# Calculated values: effective hole mass, band gap and effective electron mass of crystals that contain indium

The following table gives calculated effective hole mass, band gap and effective electron mass for 10 crystals that contain indium. The calculations used mBJ as implemented in VASP 6.6.1. Before these calculations, the structures had been relaxed using r2SCAN.

| crystal | structure | hole mass (mₑ) | band gap (eV) | electron mass (mₑ) |
|---|---|---|---|---|
| ScAl4GaIn2O12 | P1 | 5.7 | 4.266 | 0.46 |
| CaZrIn2O6 | R32 | 1.7 | 4.107 | 1.18 |
| Sc3AlIn2N6 | C2/m | 0.8 | 2.239 | 0.61 |
| YIn4N5 | I4/m | 0.7 | 1.446 | 0.17 |
| La2Sc8AlInN12 | C2/m | 0.6 | 1.579 | 0.53 |
| AlGa4In3N8 | Pm | 0.6 | 1.866 | 0.20 |
| In3TlS4 | I-42m | 0.5 | 0.685 | 0.46 |
| GaIn3Hg2Se8 | C2 | 0.4 | 1.612 | 0.18 |
| In3AsP2 | Pmm2 | 0.2 | 1.141 | 0.09 |
| In2SbP | P-4m2 | 0.1 | 0.432 | 0.05 |

The effective electron mass ranges from 0.05 mₑ for In2SbP to 1.18 mₑ for CaZrIn2O6. In most pairs of crystals, the one whose effective electron mass is larger also has the larger effective hole mass. In3TlS4 has a larger effective electron mass than YIn4N5 (0.46 mₑ against 0.17 mₑ), yet its effective hole mass is smaller, at 0.5 mₑ against 0.7 mₑ. Sc3AlIn2N6 is a further exception when compared with ScAl4GaIn2O12. Its effective electron mass is larger, 0.61 mₑ versus 0.46 mₑ, but its effective hole mass is smaller, 0.8 mₑ versus 5.7 mₑ.